**Ionisation energy, minimum direct gap and electron affinity for films that contain carbon**

Calculations with PBE+D3 in VASP provided the ionisation energy, minimum direct gap and electron affinity for the 7 films that contain carbon in the following table. The crystal structures were relaxed with PBEsol before these calculations.

```
crystal         crystal structure             film  ionisation energy (eV)  minimum direct gap (eV)  electron affinity (eV)
Si2PbC3(11-20)               P3m1            9.9 Å                   4.222                    0.527                    3.76
SnGeSiC(11-20)                R3m            7.5 Å                   4.483                    0.260                    4.33
SnC(110)              zinc blende  8.9 Å, H-capped                   4.516                    1.847                    2.69
ZnSnTeC(11-20)                R3m            7.6 Å                   4.778                    0.671                    4.31
Si2GeC(100)                Pmn2_1            9.9 Å                   4.851                    0.553                    4.48
SiC(10-10)                 P6_3mc  5.3 Å, H-capped                   5.106                    3.160                    1.95
KCaCO3F(11-20)              P-6m2           12.7 Å                   5.778                    4.057                    1.72
```

At 4.057 eV, the minimum direct gap of KCaCO3F(11-20) is the largest in the table, while SnGeSiC(11-20) has the smallest, 0.260 eV. Crystals with a larger minimum direct gap mostly have a smaller electron affinity. For ZnSnTeC(11-20) and Si2PbC3(11-20), the tendency is reversed. Although ZnSnTeC(11-20) has the larger minimum direct gap (0.671 eV against 0.527 eV), its electron affinity of 4.31 eV is larger than that of Si2PbC3(11-20), 3.76 eV.